**Exercise: comparing outward shift of the neighbours, defect formation energy and maximum shift of a host atom across point defects in crystals that contain arsenic**

The values in the table are not measured but calculated: outward shift of the neighbours, defect formation energy and maximum shift of a host atom for 10 point defects in crystals that contain arsenic, obtained with MACE-MPA-0 in MACE 0.3.16.

```
crystal     crystal structure                                             defect  mean outward shift of neighbours (Å)  defect formation energy (eV)  max. shift of a host atom (Å)
GaAs                NiAs type                As-on-Ga antisite, cell of 36 atoms                                −0.002                         0.278                           0.05
In7As5P2                  R3m   As-on-P antisite (site 2 of 2), cell of 42 atoms                                 0.074                        −0.108                           0.09
Pd2As                   P-62m        Pd vacancy (11-fold site), cell of 26 atoms                                −0.009                        −0.007                           0.09
AlIn2As3                I-4m2                As-on-Al antisite, cell of 30 atoms                                 0.115                         1.821                           0.12
GaInBiAs                  R3m                As-on-Bi antisite, cell of 28 atoms                                −0.186                        −0.471                           0.19
CaMgZn4As4               P2/m  As-on-Zn antisite (4-fold site), cell of 30 atoms                                 0.083                         1.518                           0.21
Mg2AsI                    R3m         Mg vacancy (4-fold site), cell of 27 atoms                                 0.299                         0.728                           0.30
K4BeAsP                   R3m                 P-on-Be antisite, cell of 28 atoms                                −0.068                         0.324                           0.40
Mg2AsBr                   R3m                       Br vacancy, cell of 27 atoms                                −0.501                         3.178                           0.70
AlGaInAs3                  Pm         As vacancy (site 2 of 6), cell of 23 atoms                                −0.363                         2.617                           0.91
```

In this set, no crystal has a defect formation energy above that of the Br vacancy in Mg2AsBr (3.178 eV), and none has one below that of the As-on-Bi antisite in GaInBiAs (−0.471 eV). If we order the crystals by defect formation energy, the maximum shift of a host atom mostly increases along the list as well. Not every pair follows this. Although the As-on-Ga antisite in GaAs has a higher defect formation energy than the As-on-Bi antisite in GaInBiAs (0.278 eV against −0.471 eV), its maximum shift of a host atom is smaller (0.05 Å against 0.19 Å). Of the crystals in the table, 3 contain magnesium. Their mean defect formation energy is 1.808 eV, compared with 0.636 eV for all the others.

The defects are neutral, and their energies are for atoms exchanged with the pure elements.